# Crystals of space group P-6m2 that contain nitrogen and their formation energy and lattice parameter a

Here we collect the formation energy and lattice parameter a of 12 crystals of space group P-6m2 that contain nitrogen. The values come from calculations with r2SCAN+D3(BJ), run in the unnamed code.

| crystal | formation energy (eV/atom) | a (Å) |
|---|---|---|
| B2PN | 0.1308 | 2.9065 |
| ScAl2B3N6 | -0.1748 | 2.9505 |
| LiNbNCl | -1.0756 | 3.0708 |
| AlBPN | -0.5549 | 3.1504 |
| GaBPN | -0.1423 | 3.1851 |
| ZnGeN2 | 0.6492 | 3.2225 |
| ZnSnN2 | 0.7017 | 3.4263 |
| AlBSbN | 0.3034 | 3.4487 |
| InBAsN | 0.3733 | 3.4687 |
| GaBSbN | 0.5961 | 3.4799 |
| CdSiN2 | 0.6296 | 3.6536 |
| In2PN | 0.6203 | 3.9484 |

The lattice parameter a and the formation energy tend to rise together. A larger lattice parameter a usually goes with a higher formation energy. AlBPN and B2PN go against this trend. AlBPN has the larger lattice parameter a of the two, 3.1504 Å against 2.9065 Å. Yet its formation energy is lower: -0.5549 eV/atom against 0.1308 eV/atom. This is not the only exception. For InBAsN and ZnGeN2, the lattice parameter a is 3.4687 Å and 3.2225 Å, so InBAsN has the larger lattice parameter a. The formation energy is 0.3733 eV/atom for InBAsN and 0.6492 eV/atom for ZnGeN2, so the formation energy of InBAsN is lower. Compare GaBPN and ZnGeN2. Their lattice parameter a is almost equal, at 3.1851 Å and 3.2225 Å. Their formation energy differs, at -0.1423 eV/atom and 0.6492 eV/atom. ZnSnN2 has the highest formation energy in the table, 0.7017 eV/atom. LiNbNCl has the lowest, -1.0756 eV/atom.